Listed here are 7 crystals of space group R3m that contain sulfur together with their effective electron mass, maximum zone-centre phonon frequency without LO shift and density. The values were computed with PBE in VASP 6.6.1.

```
crystal	electron mass (mₑ)	max. phonon at Γ, no LO shift (cm⁻¹)	density (g/cm³)
NaBiSeS	0.2	215.76	5.5
Zn4CdTe2S3	0.1	315.09	4.8
NaCu3SO	2.6	556.08	3.8
Cd2SeS	0.1	275.53	5.0
Cd4SeS3	0.1	278.59	4.8
Zn4SeS3	0.1	320.70	4.3
LiAlS2	0.3	552.69	2.0
```

- Among these crystals the density is highest for NaBiSeS (5.5 g/cm³) and lowest for LiAlS2 (2.0 g/cm³).
- In general, the density is lower where the maximum zone-centre phonon frequency without LO shift is higher.
- Compared with LiAlS2, NaCu3SO has a higher maximum zone-centre phonon frequency without LO shift, 556.08 cm⁻¹ against 552.69 cm⁻¹. Its density, however, is higher: 3.8 g/cm³ against 2.0 g/cm³.
- For the 4 entries that contain selenium, the mean density comes to 4.9 g/cm³. The rest of the table averages 3.5 g/cm³.
- A nearly equal maximum zone-centre phonon frequency without LO shift (556.08 cm⁻¹ for NaCu3SO, 552.69 cm⁻¹ for LiAlS2) does not bring an equal density here: the values are 3.8 g/cm³ and 2.0 g/cm³.